For 11 crystals that contain gallium, formation energy, maximum atomic spin moment and degree of spin polarisation near the Fermi level were calculated with PBEsol in VASP and are tabulated below.

\begin{tabular}{lrrrr}
\hline
crystal & structure & formation energy (eV/atom) & max. spin moment of an atom (μB) & degree of spin polarisation (\%) \\
\hline
MgMn2GaNi4 & R-3m & -0.1675 & 3.321 & 35.20 \\
Ga6FeMo & C2/m & -0.0504 & 2.033 & 40.50 \\
GaIn2FeSe6 & P-6m2 & -0.3048 & 2.272 & 53.80 \\
Mn2GaTlNi4 & R-3m & -0.0641 & 3.383 & 22.85 \\
Mn2GaCo4Ge & R-3m & -0.2761 & 2.816 & 88.34 \\
Ga2FeS4 & P-42m & -0.5581 & 3.151 & 99.97 \\
Ga2FeTe4 & P-42m & -0.1098 & 3.016 & 58.68 \\
Mn2GaB2 & Cmmm & -0.3824 & 0.394 & 29.97 \\
MnGa2Co & P4/mmm & -0.2409 & 2.356 & 16.49 \\
GaFe6Sn & P-6m2 & -0.0481 & 2.166 & 26.36 \\
GaFe6Ge2 & P-62m & -0.0917 & 2.177 & 44.64 \\
\hline
\end{tabular}

The maximum atomic spin moment appears unrelated to the degree of spin polarisation near the Fermi level within this set. Mn2GaTlNi4 has the largest maximum atomic spin moment (3.383 μB), Mn2GaB2 the smallest (0.394 μB).